The 8 crystals that contain tin in the table were treated with SCAN in VASP 6.6.1, and their minimum direct gaps are given as calculated. Geometries come from a separate, earlier relaxation with rev-vdW-DF2. Unlike the other columns, the mean atomic mass comes from the formula, not from the calculations.

| crystal | structure | mean atomic mass (u) | minimum direct gap (eV) |
|---|---|---|---|
| Sn4Se3S | Pm | 93.0 | 0.981 |
| GeSnO2 | Cmc2_1 | 55.8 | 2.421 |
| MgSnO2 | P4mm | 43.8 | 2.085 |
| HfSnS4 | C2/m | 70.9 | 0.812 |
| CaSn3O4 | Cm | 57.5 | 1.287 |
| Sn6SeO5 | Amm2 | 72.6 | 1.134 |
| ZnGeSn2O4 | Cm | 54.9 | 1.404 |
| MgSnS2 | P4mm | 51.8 | 1.544 |

The minimum direct gap ranges from 0.812 eV for HfSnS4 to 2.421 eV for GeSnO2. Ordered by mean atomic mass, the crystals fall roughly into the reverse order of minimum direct gap. One departure from this trend concerns GeSnO2 and MgSnS2. Although the mean atomic mass of GeSnO2 is higher (55.8 u versus 51.8 u), its minimum direct gap is larger (2.421 eV versus 1.544 eV). Averaged over the 3 crystals that contain sulfur, the minimum direct gap is 1.112 eV, against 1.666 eV for the rest.